# Calculated elastic constant C44, elastic constant C13, elastic constant C33 and density of crystals of space group P4/mmm

This table collects the elastic constant C44, elastic constant C13, elastic constant C33 and density of 19 crystals of space group P4/mmm. Each value was calculated in the unnamed plane-wave code with PBEsol.

| crystal | C44 (GPa) | C13 (GPa) | C33 (GPa) | density (g/cm³) |
|---|---|---|---|---|
| La2CuAu | 23.43 | 53.68 | 74.1 | 9.2 |
| ZrSF2 | 21.61 | 14.49 | 317.8 | 3.2 |
| HfZn2Ge | 63.40 | 79.28 | 157.9 | 10.0 |
| NbRu | 54.50 | 211.38 | 341.4 | 10.4 |
| TiTa4Mo5 | 44.73 | 173.39 | 345.6 | 12.9 |
| ZrNbV2N4 | 106.97 | 108.66 | 607.2 | 7.1 |
| AlNi2Cu | 142.43 | 163.67 | 240.8 | 7.7 |
| TiInN2 | 93.97 | 148.85 | 289.1 | 7.1 |
| Ta5RuW4 | 86.69 | 185.41 | 432.4 | 17.7 |
| NbW3 | 115.68 | 183.63 | 491.7 | 16.7 |
| In2CuRh | 61.19 | 126.09 | 150.0 | 10.1 |
| Ba2YNbO6 | 57.55 | 63.05 | 278.7 | 6.1 |
| Nb5WMo4 | 65.71 | 148.87 | 403.7 | 10.5 |
| Ba2CrHgS4 | 1.72 | 13.05 | 51.9 | 4.8 |
| KNaTa2O6 | 84.90 | 75.12 | 462.8 | 6.9 |
| SrHfTi2O6 | 36.41 | 113.26 | 386.9 | 6.7 |
| Nb3Co2Cu | 99.79 | 167.89 | 283.1 | 9.2 |
| NbAl2Ru3 | 99.38 | 149.19 | 392.2 | 8.9 |
| TiTaAl5W | 94.53 | 92.22 | 204.3 | 7.3 |

A crystal with a higher density usually also has a higher elastic constant C13, with some exceptions. The comparison of La2CuAu with SrHfTi2O6 departs from the trend: the density is 9.2 g/cm³ for La2CuAu and 6.7 g/cm³ for SrHfTi2O6, but the elastic constant C13 is 53.68 GPa and 113.26 GPa, so La2CuAu has the lower value. A mean density of 13.0 g/cm³ is found for the 4 crystals that contain tungsten, compared with 8.0 g/cm³ for the rest. Among these crystals, Ta5RuW4 has the highest density, at 17.7 g/cm³, and ZrSF2 the lowest, at 3.2 g/cm³.